### Computed volume per atom, formation energy and density for crystals of space group C2/m

I ran PBEsol calculations in the unnamed plane-wave code for 7 crystals of space group C2/m, and the table below gives the volume per atom, formation energy and density that came out of them.

```
crystal   volume per atom (Å³)  formation energy (eV/atom)  density (g/cm³)
Ta3NbSe8                 21.36                     -0.6451            8.212
MgZn4O5                   9.63                     -1.6422            6.306
HfNb2N3                  10.82                     -1.4173           10.392
Ti3Al2N5                  8.94                     -1.5960            4.971
V6Al5Ga                  13.77                     -0.2187            5.127
Hf3As2                   18.98                     -0.8930           11.993
Sn6Te5Se                 30.27                     -0.3114            6.535
```

The volume per atom ranges from 8.94 Å³ for Ti3Al2N5 up to 30.27 Å³ for Sn6Te5Se. The formation energy follows the volume per atom fairly well, in the sense that crystals whose volume per atom is larger mostly have a higher formation energy too. Not every pair fits, though. Ta3NbSe8 has a volume per atom of 21.36 Å³ and V6Al5Ga one of 13.77 Å³, so Ta3NbSe8 is the one with the larger volume per atom, and still its formation energy of -0.6451 eV/atom is lower than the -0.2187 eV/atom of V6Al5Ga.